### Calculated volume per atom and band gap of crystals of space group R-3

In the table that follows, 6 crystals of space group R-3 are listed together with their volume per atom and band gap. These values were not measured but calculated, with RPBE in VASP 6.6.1. Unlike the other columns, the mean atomic mass was not calculated but taken from the chemical formula.

| crystal | volume per atom (Å³) | mean atomic mass (u) | band gap (eV) |
|---|---|---|---|
| Si3Ge | 19.438 | 39.2 | 0.00 |
| YAlO3 | 11.791 | 32.8 | 4.87 |
| MgGeO3 | 10.418 | 29.0 | 3.39 |
| AlGaO3 | 9.629 | 28.9 | 3.57 |
| Al2O3 | 9.397 | 20.4 | 5.55 |
| C | 5.738 | 12.0 | 3.38 |

Every crystal held the same place in the ranking by volume per atom as in the ranking by mean atomic mass. The values of the volume per atom spanned the range between C, with 5.738 Å³, and Si3Ge, with 19.438 Å³.